The table below lists the net spin moments per atom I have calculated so far for 18 crystals that contain cobalt, using LDA in Quantum ESPRESSO. I did not relax the structures in this step. They come from an earlier relaxation with PBEsol. Unlike the other columns, the mean atomic mass needs no calculation beyond the formula.

| crystal | structure | net moment per atom (μB) | mean atomic mass (u) |
|---|---|---|---|
| CoNi2Ru | P-6m2 | 0.65 | 69.3 |
| CoIr | P4/mmm | 0.47 | 125.6 |
| CoNi2Pd | P-6m2 | 0.84 | 70.7 |
| Ba3Sr3Co2N6 | P-6 | 0.12 | 62.6 |
| Mn3Co2Ni7 | Pmmm | 1.10 | 57.8 |
| TiCoGe | P31m | 0.00 | 59.8 |
| MnCoPt | I4mm | 0.00 | 103.0 |
| MnCoNi2 | Pmmm | 0.00 | 57.8 |
| Mn2FeCo | P4/mmm | 1.71 | 56.2 |
| MnCo2 | Fmmm | 1.62 | 57.6 |
| ScMnCoMo | P4mm | 0.20 | 63.7 |
| Fe4Co2NiPd | P4mm | 1.90 | 63.3 |
| CoCuAg | Imm2 | 0.53 | 76.8 |
| Co3O4 | Fd-3m | 0.00 | 34.4 |
| Fe3CoNiPt | P4mm | 1.84 | 80.0 |
| NbCo2Ni | P4/mmm | 0.07 | 67.4 |
| CoCuW6 | Pm-3 | 0.06 | 153.2 |
| TiCo6SiGe5 | P6mm | 0.00 | 61.0 |

The values of net spin moment per atom do not follow the mean atomic mass in any obvious way. I split the table: the mean net spin moment per atom is 1.82 μB for the 3 crystals that contain iron and 0.38 μB for the remaining ones. The mean atomic mass of MnCoNi2, 57.8 u, is close to that of MnCo2, 57.6 u. The net spin moment per atom is not, since I get 0.00 μB and 1.62 μB.